The following table gives calculated values of densities for 9 crystals of space group C2/m that contain oxygen. The calculations were carried out in SevenNet at the SevenNet-0+D3(BJ) level. The column giving the mean atomic mass is determined by the formula of each crystal rather than by the calculations.

```json
[
  {"crystal": "MgCdH4O4", "density (g/cm³)": 3.8, "mean atomic mass (u)": 20},
  {"crystal": "NaFeO2", "density (g/cm³)": 4.3, "mean atomic mass (u)": 28},
  {"crystal": "V4Cu2O11", "density (g/cm³)": 4.4, "mean atomic mass (u)": 30},
  {"crystal": "Sr2TiSnO6", "density (g/cm³)": 5.7, "mean atomic mass (u)": 44},
  {"crystal": "ZnSnO3", "density (g/cm³)": 6.0, "mean atomic mass (u)": 46},
  {"crystal": "CdCu2SnO4", "density (g/cm³)": 6.2, "mean atomic mass (u)": 53},
  {"crystal": "ZrHfO4", "density (g/cm³)": 6.2, "mean atomic mass (u)": 56},
  {"crystal": "YCu3Bi2O6", "density (g/cm³)": 6.6, "mean atomic mass (u)": 66},
  {"crystal": "BaHf2O5", "density (g/cm³)": 8.0, "mean atomic mass (u)": 72}
]
```

The density and the mean atomic mass broadly rise together: crystals whose density is higher usually also have a higher mean atomic mass. Throughout, density is taken as the mean atomic mass over the volume per atom. When mass is given in u and volume in Å³, a factor of 1.6605 converts this ratio to g/cm³. The calculated density reaches its largest value for BaHf2O5, namely 8.0 g/cm³, and its smallest for MgCdH4O4, namely 3.8 g/cm³.